Table of formation energy, mean nearest-neighbour distance, minimum direct gap and effective electron mass for crystals that contain indium

For 9 crystals that contain indium, the table gives the formation energy, mean nearest-neighbour distance, minimum direct gap and effective electron mass as calculated with LDA in CP2K 2026.2.

| crystal | formation energy (eV/atom) | mean nearest-neighbour distance (Å) | minimum direct gap (eV) | electron mass (mₑ) |
|---|---|---|---|---|
| In2SeS (R3m) | -0.559 | 2.57 | 0.4 | 0.08 |
| In6AsP5 (P-4m2) | -0.214 | 2.54 | 0.3 | 0.03 |
| YAl2Ga2InP6 (Cm) | -0.486 | 2.38 | 1.2 | 0.21 |
| YSc2In2N5 (R3m) | -1.366 | 2.27 | 1.6 | 0.54 |
| ScInN2 (I4_1/amd) | -1.156 | 2.21 | 1.9 | 0.22 |
| InF3 (ReO3 type) | -2.575 | 2.06 | 4.2 | 0.41 |
| In4SiSnO10 (Amm2) | -1.942 | 1.96 | 1.6 | 0.23 |
| AlInCu2O4 (R-3m) | -1.705 | 1.88 | 1.4 | 0.53 |
| AlInB2N4 (P3m1) | -0.708 | 1.66 | 0.9 | 0.58 |

On the whole, the minimum direct gap falls as the formation energy rises, though not in every case. A counterexample is ScInN2, whose formation energy of -1.156 eV/atom is higher than the -1.705 eV/atom of AlInCu2O4, while its minimum direct gap, 1.9 eV, is larger than the 1.4 eV found for AlInCu2O4.